## Calculated minimum direct gaps for crystals of space group P4mm

Calculated values of minimum direct gaps are given for 10 crystals of space group P4mm. The calculations used G0W0@PBEsol in VASP. The crystal structures had been relaxed beforehand with PBEsol. Mean atomic masses are given for reference and follow from the formulae.

| crystal | mean atomic mass (u) | minimum direct gap (eV) |
|---|---|---|
| ZrTiPb2O6 | 64.9 | 3.61 |
| SrZrO3 | 45.4 | 5.49 |
| SrTiO3 | 36.7 | 3.85 |
| SrHfO3 | 62.8 | 5.88 |
| CaSc2Si2 | 37.2 | 0.99 |
| KNbO3 | 36.0 | 3.75 |
| BaTiO3 | 46.6 | 3.80 |
| CaTiO3 | 27.2 | 4.76 |
| Sr2ZrPbO6 | 57.0 | 2.00 |
| Ca2ZrTiO6 | 31.5 | 5.08 |

In this table the minimum direct gap and the mean atomic mass show no clear relation.